**Maximum atomic spin moment, elastic constant C11, shear modulus and elastic constant C33 of crystals of space group P-31m, calculated values**

Calculations with r2SCAN in the unnamed code supply the maximum atomic spin moment, elastic constant C11, shear modulus and elastic constant C33 of the 6 crystals of space group P-31m shown below.

| crystal | max. spin moment of an atom (μB) | C11 (GPa) | shear modulus (GPa) | C33 (GPa) |
|---|---|---|---|---|
| Mn2ZnO6 | 2.4 | 306.8 | 61.14 | 194.6 |
| Co7Ni2 | 2.0 | 386.9 | 98.23 | 425.0 |
| Mn2N | 2.5 | 362.8 | 118.94 | 380.8 |
| Ni2Rh7 | 0.9 | 471.2 | 134.21 | 453.4 |
| Mn2FeC6N6 | 4.4 | 97.1 | 31.44 | 120.6 |
| Mn2FeP6C6 | 2.1 | 171.9 | 30.28 | 95.6 |

At the upper end of the range in maximum atomic spin moment stands Mn2FeC6N6, with 4.4 μB. At the lower end stands Ni2Rh7, with 0.9 μB. A tendency is apparent: the elastic constant C11 is mostly lower in those crystals where the maximum atomic spin moment is larger. Compare Mn2N and Mn2FeP6C6: the maximum atomic spin moment is larger for Mn2N (2.5 μB against 2.1 μB), whereas the elastic constant C11 of Mn2N is higher (362.8 GPa against 171.9 GPa). This does not follow the tendency.